The table lists the ionisation energy, electron affinity and band gap of 19 films with (11-20) faces, calculated with LDA in VASP. The crystal structures come from a prior relaxation with r2SCAN.

| crystal | crystal structure | film | ionisation energy (eV) | electron affinity (eV) | band gap (eV) |
|---|---|---|---|---|---|
| NaSbO3(11-20) | R-3 | 8.0 Å | 7.2 | 5.266 | 1.895 |
| ZnHgSe2(11-20) | P3m1 | 6.2 Å | 5.9 | 4.545 | 1.401 |
| Zn2CdSe3(11-20) | P3m1 | 8.2 Å | 5.9 | 4.395 | 1.522 |
| BeCdHgSe3(11-20) | P3m1 | 8.1 Å | 5.9 | 4.642 | 1.248 |
| InAgSe2(11-20) | P3m1 | 8.6 Å | 5.7 | 5.018 | 0.697 |
| Al2GaAs3(11-20) | P3m1 | 8.0 Å | 5.4 | 4.365 | 1.069 |
| Al4SbAsP2(11-20) | R3m | 8.1 Å | 5.4 | 4.445 | 0.918 |
| Al3InBAs5(11-20) | R3m | 7.9 Å | 5.3 | 4.382 | 0.944 |
| Al2In3As5(11-20) | R3m | 8.4 Å | 5.3 | 4.205 | 1.091 |
| GaAlAs2(11-20) | P3m1 | 16.0 Å | 5.3 | 4.229 | 1.061 |
| GaInAs2(11-20) | R3m | 8.3 Å | 5.2 | 4.235 | 0.925 |
| GaCuO2(11-20) | R-3m | 8.9 Å | 5.1 | 4.381 | 0.765 |
| Al2SbP(11-20) | P3m1 | 10.2 Å | 5.1 | 4.186 | 0.960 |
| Pb2TeS(11-20) | R-3m | 8.7 Å | 4.9 | 3.828 | 1.056 |
| SiGe3(11-20) | R3m | 7.9 Å, H-capped | 4.6 | 3.499 | 1.101 |
| Na2PdC2(11-20) | P-3m1 | 6.7 Å | 4.3 | 3.693 | 0.559 |
| SrGaSiH(11-20) | P3m1 | 8.3 Å | 4.1 | 3.630 | 0.458 |
| SrCuAs(11-20) | P6_3/mmc | 4.2 Å | 3.8 | 2.931 | 0.825 |
| Na2PtC2(11-20) | P-3m1 | 4.5 Å | 3.1 | 2.376 | 0.753 |

Na2PtC2(11-20) marks the lower end of the electron affinity values with 2.376 eV, and NaSbO3(11-20) the upper end with 5.266 eV. Where the electron affinity is larger, the ionisation energy is mostly higher too. The tendency does not hold between GaCuO2(11-20) and Al2In3As5(11-20): the electron affinity is 4.381 eV for GaCuO2(11-20) and 4.205 eV for Al2In3As5(11-20), but the ionisation energy is 5.1 eV for GaCuO2(11-20) and 5.3 eV for Al2In3As5(11-20), so GaCuO2(11-20) has the lower ionisation energy.